Cohesive energies for a set of crystals of two elements

Listed are 14 crystals of two elements together with their cohesive energies. The numbers come from calculations with AFQMC, run in the unnamed code with VASP 6.6.1. The geometries used here come from an earlier relaxation with r2SCAN, not with the method that produced the tabulated values. The mean atomic mass in the table is taken from the formula, not from the calculations.

<table>
<tr><th>crystal</th><th>structure</th><th>cohesive energy (eV/atom)</th><th>mean atomic mass (u)</th></tr>
<tr><td>CaC2</td><td>C2/m</td><td>5.78</td><td>21.37</td></tr>
<tr><td>CaC2</td><td>P4_2/mnm</td><td>5.75</td><td>21.37</td></tr>
<tr><td>SrC2</td><td>C2/m</td><td>5.73</td><td>37.21</td></tr>
<tr><td>CaF2</td><td>fluorite</td><td>5.45</td><td>26.02</td></tr>
<tr><td>CaF2</td><td>rutile</td><td>5.33</td><td>26.02</td></tr>
<tr><td>MgC2</td><td>P4_2/mnm</td><td>5.31</td><td>16.11</td></tr>
<tr><td>SrO</td><td>rock salt</td><td>5.21</td><td>51.81</td></tr>
<tr><td>SrO</td><td>P6_3/mmc</td><td>5.10</td><td>51.81</td></tr>
<tr><td>BaO</td><td>P6_3/mmc</td><td>5.02</td><td>76.66</td></tr>
<tr><td>MgSe</td><td>NiAs type</td><td>3.60</td><td>51.64</td></tr>
<tr><td>MgSe</td><td>wurtzite</td><td>3.60</td><td>51.64</td></tr>
<tr><td>MgSe</td><td>rock salt</td><td>3.59</td><td>51.64</td></tr>
<tr><td>AlSb</td><td>P4_2/mnm</td><td>3.40</td><td>74.37</td></tr>
<tr><td>MgTe</td><td>NiAs type</td><td>3.03</td><td>75.95</td></tr>
</table>

Crystals with a higher mean atomic mass tend to have a lower cohesive energy, though the trend has exceptions. The trend does not hold for SrC2 compared with MgC2. Although SrC2 has the higher mean atomic mass, 37.21 u against 16.11 u, its cohesive energy of 5.73 eV/atom is higher than the 5.31 eV/atom of MgC2. A further case is BaO compared with MgSe (rock salt): BaO has a higher mean atomic mass, 76.66 u against 51.64 u, but a cohesive energy that is higher, 5.02 eV/atom against 3.59 eV/atom. A similar mean atomic mass does not guarantee a similar cohesive energy. Compare SrO (P6_3/mmc) (51.81 u, 5.10 eV/atom) with MgSe (wurtzite) (51.64 u, 3.60 eV/atom).